# Sheets that contain germanium compared by mean nearest-neighbour distance and band gap

I calculated the mean nearest-neighbour distance and band gap for 15 sheets that contain germanium with r2SCAN+D3(BJ), using VASP, and put the results in the table below.

| crystal | form | mean nearest-neighbour distance (Å) | band gap (eV) |
|---|---|---|---|
| GeSn2Te4Se2 | single layer | 2.7585 | 0.000 |
| Ge3Sb2O9 | single layer | 1.7740 | 4.711 |
| GeTeSe | 3 layers | 2.6518 | 0.000 |
| GeSeS | 3 layers | 2.4647 | 0.000 |
| GeP | single layer | 2.3339 | 1.992 |
| CrGeTe3 | 2 layers | 2.5840 | 0.616 |
| La2GeBr2 | single layer | 3.0771 | 0.672 |
| GeSn3Se8 | 2 layers | 2.6471 | 0.624 |
| GeSnBi4Se8 | single layer | 2.8160 | 0.000 |
| GeSn3S8 | single layer | 2.4995 | 1.524 |
| GeAs | 2 layers | 2.4423 | 1.234 |
| GeSn2S6 | single layer | 2.4573 | 1.648 |
| GeSnBi4Te8 | 2 layers | 3.0187 | 0.000 |
| GeSn2Te6 | single layer | 2.8759 | 0.000 |
| GeSnSe3S | single layer | 2.5407 | 0.529 |

Split the table by whether the crystals contain selenium: the 6 that do average 0.192 eV in band gap, the others 1.377 eV. The band gap and the mean nearest-neighbour distance tend to move in opposite directions here. Where the band gap is larger, the mean nearest-neighbour distance is usually smaller. La2GeBr2 and GeSeS go against it. The band gap of La2GeBr2 is larger than that of GeSeS (0.672 eV and 0.000 eV), but the mean nearest-neighbour distance of La2GeBr2 is larger: 3.0771 Å compared with 2.4647 Å.